Maximum atomic spin moments of crystals that contain oxygen

r2SCAN calculations in VASP supplied the maximum atomic spin moments of the 11 crystals that contain oxygen in the following table. The crystal structures had been relaxed beforehand with PBE+U. Only the mean atomic mass is not a computed value. It is given by the formula of each crystal.

```
crystal      structure  max. spin moment of an atom (μB)  mean atomic mass (u)
LiVOF2            C2/c                              1.86                  22.4
NaLi3Ni4O8        C2/m                              1.62                  25.4
V3NiCu2O8         C2/m                              1.61                  33.3
Mn2FeMoO6           P1                              4.46                  35.8
Rb3CrGe2O7    P6_3/mmc                              2.85                  43.5
FeSbO3             R3c                              4.01                  45.1
Ba3CoGe5O14       P321                              2.71                  46.0
BaLaNi3O7           Cm                              1.84                  47.0
KLaNiO3           C2/m                              0.02                  47.4
Fe2CoAg3O6        C2/m                              4.09                  49.2
LiCo3Pt4O12       Im-3                              2.32                  57.8
```

Mn2FeMoO6 shows the largest maximum atomic spin moment in the table (4.46 μB), KLaNiO3 the smallest (0.02 μB). Ordering the crystals by mean atomic mass does not bring the maximum atomic spin moment into any recognisable order.